**Calculated mean nearest-neighbour distance and minimum direct gap of sheets that contain oxygen**

Using CP2K, I obtained the mean nearest-neighbour distance and minimum direct gap of 7 sheets that contain oxygen at the PBE+D3 level. These calculated values are listed in the table.

| crystal | form | mean nearest-neighbour distance (Å) | minimum direct gap (eV) |
|---|---|---|---|
| Ge2CO2 | 2 layers | 1.853 | 1.6 |
| SnO | 4 layers | 2.269 | 1.8 |
| ZnSn2O3 | single layer | 2.122 | 2.4 |
| PbO | 2 layers | 2.284 | 2.5 |
| CdSnO2 | single layer | 2.236 | 2.6 |
| ZnSnO2 | single layer | 2.087 | 3.3 |
| AlClO | 2 layers | 2.015 | 6.1 |

The mean nearest-neighbour distances and minimum direct gaps in the table do not vary together in any evident manner. At 2.284 Å, the mean nearest-neighbour distance of PbO is the largest in the table. The smallest mean nearest-neighbour distance, 1.853 Å, belongs to Ge2CO2.